Table of mean nearest-neighbour distance and work function for single layers

Here are mean nearest-neighbour distance and work function for 10 single layers. The calculations used PBE and were carried out in GPAW.

```
crystal	mean nearest-neighbour distance (Å)	work function (eV)
Hf4Te7Se	2.822	4.729
In4Te2Se3S	2.756	5.389
TaSn2Se5S	2.592	5.617
TaInPCl	2.533	4.212
NiTe	2.501	4.466
ReSeS	2.452	4.444
ReWSn2S8	2.441	5.675
Ca2CuBr2O2	2.416	5.676
MoS2	2.413	5.784
CrRu2O6	1.939	6.815
```

The work function ranges from 4.212 eV for TaInPCl to 6.815 eV for CrRu2O6. Crystals with a larger work function mostly have a smaller mean nearest-neighbour distance. Hf4Te7Se and TaInPCl are one exception to this. The work function of Hf4Te7Se is larger (4.729 eV against 4.212 eV). Its mean nearest-neighbour distance is larger (2.822 Å against 2.533 Å). In4Te2Se3S and ReSeS are a further exception. In4Te2Se3S has the larger work function, at 5.389 eV against 4.444 eV. Its mean nearest-neighbour distance is still larger, at 2.756 Å against 2.452 Å.